Calculated maximum atomic spin moment and density of states near the Fermi level of crystals of space group P4/mmm

The table below lists the maximum atomic spin moment and density of states near the Fermi level of 8 crystals of space group P4/mmm, which I calculated with PBE in GPAW. I took the geometries from a prior relaxation with LDA.

| crystal | max. spin moment of an atom (μB) | DOS within 0.2 eV of the Fermi level (states/eV per atom) |
|---|---|---|
| MnFeCo6 | 2.18 | 1.45 |
| Fe5Co3Ni2 | 2.68 | 1.04 |
| ZrTa2Fe | 0.91 | 0.88 |
| NbAlCo6 | 0.77 | 1.19 |
| MnGa | 2.29 | 0.45 |
| ScTa2Fe | 0.95 | 0.92 |
| Ta2MnFe | 0.92 | 0.63 |
| HfTa2Fe | 0.85 | 0.82 |

In this set, the maximum atomic spin moment is largest for Fe5Co3Ni2 and smallest for NbAlCo6. Within this set, the maximum atomic spin moment and the density of states near the Fermi level vary without any evident connection. Averaged over the 4 crystals that contain tantalum, the maximum atomic spin moment is 0.91 μB. For the remaining crystals, the mean is 1.98 μB.